### Computed density of states near the Fermi level, net spin moment per atom and work function for films with (100) faces

What follows is a set of 13 films with (100) faces, with the density of states near the Fermi level, net spin moment per atom and work function of each worked out by calculation with LDA in VASP. Before any of these values were calculated, the structures were relaxed using PBEsol.

```
crystal             crystal structure                     film  DOS within 0.2 eV of the Fermi level (states/eV per atom)  net moment per atom (μB)  work function (eV)
Mn2FeSn(100)                     Ama2                    6.3 Å                                                      1.494                     1.748                4.77
FeNi3(100)                     I4/mmm                    7.0 Å                                                      1.207                     1.156                5.06
MnCoSi(100)                      Pnma                   11.2 Å                                                      0.918                     1.130                4.38
CsMnP(100)                     P4/nmm                    9.5 Å                                                      0.753                     0.637                2.44
KMnCoAs2(100)                   I-4m2                    7.6 Å                                                      0.472                     0.590                3.98
AlCoPt(100)                      I4mm                    4.1 Å                                                      1.126                     0.563                4.76
CaMnSi(100)                    P4/nmm                    5.8 Å                                                      0.904                     0.544                3.32
LaMnAs(100)                    P4/nmm                   10.0 Å                                                      0.994                     0.530                2.92
Fe2TeSe(100)                     Pmmn                    7.8 Å                                                      1.068                     0.487                4.72
Th5Mn4Pd6Si10(100)                  –  10 Å, Mn at the surface                                                      0.803                     0.418                4.20
Co2C(100)                        Pnnm                    4.3 Å                                                      1.349                     0.386                5.09
LaCeMg4Zn4(100)                     –   9 Å, Ce at the surface                                                      1.812                     0.118                3.61
CoRuSiGe(100)                    P2_1                   13.9 Å                                                      0.624                     0.056                4.64
```

Of all the crystals here, Mn2FeSn(100) has the largest net spin moment per atom, at 1.748 μB, and CoRuSiGe(100) the smallest net spin moment per atom, at 0.056 μB. Knowing the net spin moment per atom of a crystal in this table tells one little about its work function.